# Results for films with (010) faces that contain iridium: surface energy, mean nearest-neighbour distance, density of states near the Fermi level and work function

Entries: 11 films with (010) faces that contain iridium. Columns: surface energy, mean nearest-neighbour distance, density of states near the Fermi level and work function, as calculated with PBEsol in VASP 6.6.1.

| crystal | crystal structure | film | surface energy (J/m²) | mean nearest-neighbour distance (Å) | DOS within 0.2 eV of the Fermi level (states/eV per atom) | work function (eV) |
|---|---|---|---|---|---|---|
| TaIrSi(010) | Pnma | 5.7 Å | 3.1 | 2.433 | 0.685 | 4.80 |
| Co5Ir(010) | Cmmm | 15.8 Å | 3.0 | 2.457 | 1.520 | 4.73 |
| PtIr3(010) | Pmmn | 7.7 Å | 3.0 | 2.652 | 1.364 | 5.71 |
| TiIrSi(010) | Pnma | 5.8 Å | 2.7 | 2.456 | 0.799 | 4.65 |
| Ti2AlCo2Ir(010) | Amm2 | 3.8 Å | 2.2 | 2.374 | 0.732 | 4.14 |
| Ir3RuO8(010) | Cmmm | 9.5 Å | 1.7 | 1.943 | 0.734 | 5.80 |
| PtIrSiGe(010) | P2_1/m | 3.6 Å | 1.4 | 2.356 | 0.453 | 4.66 |
| IrWO4(010) | Cmmm | 10.0 Å | 1.1 | 1.959 | 0.421 | 4.80 |
| IrTe2(010) | C2/m | 4.0 Å | 0.9 | 2.512 | 0.640 | 4.41 |
| IrWO5(010) | Amm2 | 7.8 Å | 0.8 | 1.869 | 0.350 | 5.76 |
| AgIrTe4(010) | P2_1/c | 13.2 Å | 0.5 | 2.653 | 0.349 | 4.61 |

The density of states near the Fermi level and the surface energy tend to rise together, with some exceptions. Not every pair follows this. For TiIrSi(010) the density of states near the Fermi level is 0.799 states/eV per atom, for TaIrSi(010) it is 0.685 states/eV per atom, yet the surface energy of TiIrSi(010), at 2.7 J/m², is lower than the 3.1 J/m² of TaIrSi(010).